Distance to the site's neighbours and change in volume per atom of lead-doped crystals

This entry covers 8 lead-doped crystals. Their distance to the site's neighbours and change in volume per atom were calculated with r2SCAN, using the unnamed code.

| crystal | crystal structure | defect | mean distance to neighbours (Å) | change in volume (%) |
|---|---|---|---|---|
| Ag | fcc | Pb-doped, cell of 27 atoms | 2.98 | 2.4 |
| AlSb | zinc blende | Pb-doped, cell of 54 atoms | 2.93 | 1.3 |
| GaInSb2 | R3m | Pb-doped, cell of 32 atoms | 2.93 | 1.3 |
| Sn | diamond | Pb-doped, cell of 32 atoms | 2.90 | 0.5 |
| W | bcc | Pb-doped, cell of 54 atoms | 2.83 | 0.7 |
| AlAs | zinc blende | Pb-doped, cell of 54 atoms | 2.73 | 1.5 |
| GaAlAs2 | P3m1 | Pb-doped, cell of 48 atoms | 2.71 | 1.8 |
| InAgS2 | I-42d | Pb-doped, cell of 32 atoms | 2.69 | 1.5 |

The largest distance to the site's neighbours here is 2.98 Å, for Pb-doped Ag. The smallest is 2.69 Å, for Pb-doped InAgS2. No clear link between change in volume per atom and distance to the site's neighbours appears here.